### Calculated surface energy and ionisation energy for films with (010) faces

Listed are 12 films with (010) faces with their surface energy and ionisation energy, all calculated with PBE as implemented in the unnamed plane-wave code.

| crystal | crystal structure | film | surface energy (J/m²) | ionisation energy (eV) |
|---|---|---|---|---|
| K2NaAlAs2(010) | Ibam | 7.6 Å | 0.2 | 1.990 |
| Ag2O3(010) | Fdd2 | 12.9 Å | 1.0 | 6.621 |
| Y2Sc3AlN6(010) | C2/m | 14.6 Å | 2.2 | 2.853 |
| SiGeO4(010) | P2_1/c | 4.4 Å | 0.8 | 8.639 |
| Ag4GeCS6(010) | Cm | 17.7 Å | 0.1 | 5.532 |
| Cd2SiO4(010) | Pbam | 14.6 Å | 1.1 | 5.184 |
| Sc2InN3(010) | Immm | 9.2 Å | 0.9 | 4.080 |
| TiZnO3(010) | Pna2_1 | 5.1 Å | 0.9 | 6.490 |
| MgCd3O4(010) | Cm | 5.3 Å | 0.8 | 5.699 |
| Sn3PbO8(010) | Cmmm | 10.4 Å | 0.8 | 7.200 |
| AlBN2(010) | Pmc2_1 | 15.1 Å | 2.7 | 5.220 |
| SiGeSnN4(010) | P2_1/m | 4.7 Å | 1.9 | 5.836 |

In this set, surface energies and ionisation energies vary without any clear connection. SiGeO4(010) has the highest ionisation energy in the table (8.639 eV), and K2NaAlAs2(010) has the lowest ionisation energy (1.990 eV). The mean ionisation energy is 3.354 eV for the 3 crystals that contain aluminium and 6.142 eV for all others.